### Table: change in volume per atom, distance to the site's neighbours and substitution energy for point defects in crystals that contain carbon

Each row of the table is one of 6 point defects in crystals that contain carbon. The change in volume per atom, distance to the site's neighbours and substitution energy are given for each. The calculations used PBEsol and were run in Quantum ESPRESSO 7.5.

| crystal | crystal structure | defect | change in volume (%) | mean distance to neighbours (Å) | substitution energy (eV) |
|---|---|---|---|---|---|
| Si3Ge2C | P3m1 | Sn-doped, cell of 24 atoms | 2.4 | 2.48 | 1.053 |
| Si3C | P-4m2 | Al-doped, cell of 32 atoms | -1.7 | 2.04 | -0.846 |
| C | P6_3/mmc | N-doped, cell of 48 atoms | -0.3 | 1.56 | 4.235 |
| NbMoCN | P3m1 | B-doped, cell of 36 atoms | 0.6 | 2.24 | 0.603 |
| HfTi3C3N | R3m | Nb-doped, cell of 32 atoms | 0.7 | 2.20 | 0.375 |
| W2Si3C5 | R3m | B-doped, cell of 40 atoms | -1.7 | 1.74 | 1.411 |

Now compare change in volume per atom and distance to the site's neighbours. Crystals with a larger change in volume per atom mostly have a larger distance to the site's neighbours as well. This is a tendency, not a strict rule. Here is a case that breaks the rule. N-doped C has a change in volume per atom of -0.3 %, Al-doped Si3C one of -1.7 %. So the change in volume per atom is larger for N-doped C. Its distance to the site's neighbours is 1.56 Å, though, and that is smaller than 2.04 Å for Al-doped Si3C. For Sn-doped Si3Ge2C the distance to the site's neighbours is 2.48 Å. No crystal in the table goes above that. For N-doped C it is 1.56 Å, and none goes below.

We treat neutral defects only. Their energies assume the atoms come from, or go to, the pure elements.